Using VASP and PBE, we calculated the volume per atom and longitudinal speed of sound of 12 crystals that contain tin, and the table that follows lists them for each crystal.

```
crystal,structure,volume per atom (Å³),longitudinal speed of sound (km/s)
HfSnO3,cubic perovskite,14.1,5.9
Si3Ge2Sn,Imm2,24.0,5.6
Hf2SiSnO8,I-4m2,12.2,6.2
NiCuSn,I4/mmm,15.2,4.5
SnO,rock salt,16.8,4.3
SiSnC2,I-42d,13.1,7.9
TiSnO3,Imma,12.3,6.6
CaSnSO2,P4/mmm,17.1,6.3
Tl2SnAs2S6,P-3,27.0,2.8
Mg3Sn2PbSe6,C2/m,24.9,4.1
ZnSnO3,R32,11.9,5.8
Si5GeSnC5,R3,12.9,8.8
```

On the whole, the volume per atom falls as the longitudinal speed of sound rises: where the longitudinal speed of sound is higher, the volume per atom is usually smaller. Not every pair follows the trend. Compare SiSnC2 and ZnSnO3: the longitudinal speed of sound is 7.9 km/s for SiSnC2 and 5.8 km/s for ZnSnO3, while the volume per atom is 13.1 Å³ and 11.9 Å³, so here the volume per atom is larger for the crystal whose longitudinal speed of sound is higher. The densities from PBE are usually slightly too low, since the volumes it gives are slightly larger than measured. Whether all of these crystals can be made is not something these calculations reveal, and some exist only on paper.